### Elastic constant C33, band gap, Young's modulus and lattice parameter a of crystals of space group P3m1

This table holds elastic constant C33, band gap, Young's modulus and lattice parameter a for 8 crystals of space group P3m1. The values come from r2SCAN+rVV10 calculations run in the unnamed plane-wave code.

```json
[
  {"crystal": "GaInP2", "C33 (GPa)": 171, "band gap (eV)": 1.055, "Young's modulus (GPa)": 106.7, "a (Å)": 3.99},
  {"crystal": "ScInGe2S5", "C33 (GPa)": 24, "band gap (eV)": 0.000, "Young's modulus (GPa)": 36.1, "a (Å)": 3.72},
  {"crystal": "Cd2TeSe", "C33 (GPa)": 77, "band gap (eV)": 0.643, "Young's modulus (GPa)": 36.6, "a (Å)": 4.46},
  {"crystal": "PbI2", "C33 (GPa)": 19, "band gap (eV)": 2.588, "Young's modulus (GPa)": 17.7, "a (Å)": 4.56},
  {"crystal": "AlGaPN", "C33 (GPa)": 280, "band gap (eV)": 0.000, "Young's modulus (GPa)": 148.0, "a (Å)": 3.50},
  {"crystal": "PbBr2", "C33 (GPa)": 18, "band gap (eV)": 2.865, "Young's modulus (GPa)": 18.6, "a (Å)": 4.41},
  {"crystal": "PbCl2", "C33 (GPa)": 15, "band gap (eV)": 3.115, "Young's modulus (GPa)": 19.8, "a (Å)": 4.38},
  {"crystal": "Hf2SeS3", "C33 (GPa)": 36, "band gap (eV)": 0.937, "Young's modulus (GPa)": 64.4, "a (Å)": 3.66}
]
```

The highest elastic constant C33 in the table belongs to AlGaPN, at 280 GPa. At the other end is PbCl2, with 15 GPa. The Young's modulus and the elastic constant C33 tend to rise together: a higher Young's modulus usually comes with a higher elastic constant C33. Compare PbCl2 with PbI2. With 19.8 GPa, PbCl2 has a higher Young's modulus than PbI2 (17.7 GPa), and still its elastic constant C33 of 15 GPa is lower than that of PbI2, which is 19 GPa.